## Calculated formation energy and mean nearest-neighbour distance of crystals of space group Pmmn

We calculated the formation energy and mean nearest-neighbour distance of 9 crystals of space group Pmmn. The calculations used PET-OMAD-S and were run in UPET 0.3.1.

| crystal | formation energy (eV/atom) | mean nearest-neighbour distance (Å) |
|---|---|---|
| ZrTiN2 | −1.92 | 2.1467 |
| ZrTiC2 | −0.87 | 2.1982 |
| TaAsP | −0.46 | 2.6442 |
| HfNb3Si4 | −0.45 | 2.5957 |
| NaCd | 0.00 | 3.0430 |
| ZrTiGe2 | −0.61 | 2.6490 |
| Ag3Sn | −0.05 | 2.9120 |
| ZrTiSi2 | −0.63 | 2.6051 |
| Ti2CN | −1.50 | 2.1094 |

At the top of the range in mean nearest-neighbour distance is NaCd, with 3.0430 Å. At the bottom is Ti2CN, with 2.1094 Å. Crystals with a higher formation energy mostly have a larger mean nearest-neighbour distance as well. HfNb3Si4 and ZrTiGe2 go against this. HfNb3Si4 has a higher formation energy (−0.45 eV/atom against −0.61 eV/atom), yet its mean nearest-neighbour distance is smaller (2.5957 Å against 2.6490 Å). The series ZrTiC2 2.1982 Å, ZrTiSi2 2.6051 Å, ZrTiGe2 2.6490 Å replaces one element by the next one down its group. The mean nearest-neighbour distance increases at every step.